## Calculated minimum direct gaps for crystals that contain tellurium

I calculated the minimum direct gaps for 15 crystals that contain tellurium with PBEsol+D3(BJ), using GPAW 26.7.0, and put the results in the table below. Structural relaxation was done separately, with r2SCAN, before any of these values were calculated. The mean atomic mass column comes straight from the formula, not from the calculations.

\begin{tabular}{lrr}
\hline
crystal & minimum direct gap (eV) & mean atomic mass (u) \\
\hline
CdCu2SiTe4 (I-42m) & 0.339 & 97 \\
Cd3Te2Se (Imm2) & 0.435 & 112 \\
AlInAg2Te4 (I-4) & 0.536 & 108 \\
Zn2CdTe2Se (Cm) & 0.624 & 96 \\
Mg2ZnHgTe3S (Pmm2) & 0.625 & 91 \\
ZnCd2Te3 (Imm2) & 0.702 & 112 \\
Zn4Te2SeS (P-42m) & 0.866 & 78 \\
Zn5SnTe6 (P3m1) & 0.914 & 101 \\
Zn5PbTe6 (P3m1) & 1.022 & 108 \\
Mg3Zn2CdTe6 (P3m1) & 1.067 & 90 \\
MgCd2Te3 (Imm2) & 1.095 & 105 \\
MgZn2Te3 (Cm) & 1.240 & 90 \\
LiAlTe2 (P3m1) & 1.288 & 72 \\
Mg4Te2SeS (P-42m) & 1.775 & 58 \\
Be2TeSe (I-42d) & 3.611 & 56 \\
\hline
\end{tabular}

The largest minimum direct gap here belongs to Be2TeSe, at 3.611 eV. The smallest minimum direct gap belongs to CdCu2SiTe4, at 0.339 eV. The mean atomic mass and the minimum direct gap tend to move in opposite directions here. Where the mean atomic mass is higher, the minimum direct gap is usually smaller. It doesn't hold for ZnCd2Te3 and CdCu2SiTe4. With 112 u against 97 u, ZnCd2Te3 has the higher mean atomic mass of the two, yet its minimum direct gap (0.702 eV) is larger than that of CdCu2SiTe4 (0.339 eV).